## Results for crystals that contain molybdenum: Young's modulus and mean nearest-neighbour distance

For 12 crystals that contain molybdenum, the Young's modulus and mean nearest-neighbour distance were calculated with PET-MAD-S 1.6 using UPET, and the results are given below.

| crystal | Young's modulus (GPa) | mean nearest-neighbour distance (Å) |
|---|---|---|
| Hf2MoCN2 (P3m1) | 300.85 | 2.1896 |
| TiVMoSi6 (P2) | 344.54 | 2.4958 |
| NbMo2Si6 (C2/m) | 361.03 | 2.6099 |
| WMoC (I-4m2) | 365.57 | 2.0542 |
| WMo3N4 (P-6m2) | 398.34 | 2.1504 |
| Nb2Mo3 (C2/m) | 177.76 | 2.7557 |
| Zr2MoN3 (P-3m1) | 233.06 | 2.2370 |
| WMoSbP3 (Cm) | 266.50 | 2.4010 |
| ZrWMo2N4 (P2/m) | 434.49 | 2.1854 |
| WMoS2O2 (Cmmm) | 247.79 | 2.1319 |
| W2MoS3O6 (Cmmm) | 191.21 | 2.0089 |
| Rh9Mo (P-6m2) | 279.88 | 2.6777 |

The Young's modulus ranges from 177.76 GPa for Nb2Mo3 to 434.49 GPa for ZrWMo2N4. No clear relation between the Young's modulus and the mean nearest-neighbour distance is seen in this table. Although the Young's modulus is almost equal for NbMo2Si6 and WMoC, at 361.03 GPa and 365.57 GPa, the mean nearest-neighbour distance differs markedly: 2.6099 Å for NbMo2Si6 against 2.0542 Å for WMoC.